The following table summarizes the change in volume per atom, distance to the site's neighbours and density of states near the Fermi level calculated for 15 point defects in crystals that contain titanium, where every calculation used PBE in the unnamed plane-wave code.

| crystal | crystal structure | defect | change in volume (%) | mean distance to neighbours (Å) | DOS within 0.4 eV of the Fermi level (states/eV per atom) |
|---|---|---|---|---|---|
| TiTa2NbC4 | R3m | Ag-doped, cell of 32 atoms | 1.8 | 2.3376 | 0.37 |
| Ti4Al3Ga | Pmmm | Zr-doped, cell of 32 atoms | 1.3 | 2.8949 | 0.85 |
| Ti5C2N3 | C2/m | 11.1% B | 1.1 | 2.1750 | 0.32 |
| Zr4HfTiN6 | Cm | C-doped, cell of 36 atoms | 0.4 | 2.2829 | 0.30 |
| Ti2SiGe | Pmmm | Al-doped, −1.2% biaxial strain in the (100) plane, cell of 32 atoms | 0.4 | 2.7665 | 0.67 |
| Ti2CdPb | Pmmm | In-doped, cell of 32 atoms | 0.3 | 3.0339 | 0.91 |
| Ti6NbN7 | R-3m | 4.76% C | 0.3 | 2.1358 | 0.43 |
| Hf5TiN6 | P-3m1 | 4.17% C | 0.3 | 2.1957 | 0.32 |
| HfTi7Si8 | Pm | Nb-doped, cell of 32 atoms | 0.2 | 2.6583 | 0.41 |
| ZrTi3Si4 | Pm | Nb-doped, cell of 32 atoms | 0.2 | 2.6580 | 0.41 |
| TiVSi4 | Amm2 | Mn-doped, cell of 36 atoms | -0.3 | 2.5753 | 0.47 |
| HfTi3C2N2 | Pm | V-doped, cell of 32 atoms | -0.7 | 2.1357 | 0.33 |
| HfTiSi2 | P2_1/m | Mn-doped, cell of 32 atoms | -1.3 | 2.6317 | 0.42 |
| TiSi | Pnma | 12.5% V | -1.5 | 2.5914 | 0.47 |
| Zr2HfTiSi4 | Pm | 25% Nb | -1.9 | 2.6875 | 0.38 |

The change in volume per atom is largest for Ag-doped TiTa2NbC4 (1.8 %) and smallest for Zr2HfTiSi4 with 25% Nb (-1.9 %). No systematic connection between the density of states near the Fermi level and the change in volume per atom is apparent in these data. The 7 crystals that contain silicon have a mean change in volume per atom of -0.6 %, while the remaining ones average 0.6 %.